## Table of density and volume per atom for crystals of space group P3m1 that contain phosphorus

The table lists the density and volume per atom of 15 crystals of space group P3m1 that contain phosphorus, calculated with PBE in VASP 6.6.1. The mean atomic mass is not a calculated result but follows from the chemical formula.

```
crystal       density (g/cm³)  volume per atom (Å³)  mean atomic mass (u)
AlB2PN2                   3.1                  9.68                  17.9
B6Sb2P3N                  4.4                 13.04                  34.6
Ru2Mo2P3C                 7.8                 13.29                  62.4
BSbP2                     4.1                 19.60                  48.6
Al2InBP4                  3.2                 19.83                  37.9
EuZnAlP2                  5.1                 19.84                  61.3
AlGa3P4                   3.6                 20.85                  45.0
Al3Ga3As5P                4.2                 23.17                  58.0
AlGa2SbP2                 4.1                 23.86                  58.4
Ga4In2As3P3               4.7                 24.17                  68.9
AlIn3P4                   4.1                 24.94                  61.9
Ga6Sb3As2P                5.1                 26.37                  80.4
AlGa3Sb3P                 4.7                 27.76                  79.1
Al4In2Sb4AsP              4.4                 29.34                  77.5
In3SbAsP                  5.1                 30.75                  95.4
```

- The mean atomic mass is usually higher where the volume per atom is larger.
- AlGa3P4 runs against this trend: its volume per atom is larger than that of Ru2Mo2P3C (20.85 Å³ against 13.29 Å³), yet its mean atomic mass is lower (45.0 u against 62.4 u).
- The comparison of Al3Ga3As5P with EuZnAlP2 also runs against the tendency. Al3Ga3As5P has a larger volume per atom, 23.17 Å³ compared with 19.84 Å³, while its mean atomic mass, 58.0 u, is lower than that of EuZnAlP2, 61.3 u.
- The largest volume per atom in the table belongs to In3SbAsP (30.75 Å³), the smallest volume per atom to AlB2PN2 (9.68 Å³).
- Grouping the crystals by whether they contain boron gives a mean volume per atom of 15.54 Å³ for the 4 that do and 24.03 Å³ for the others.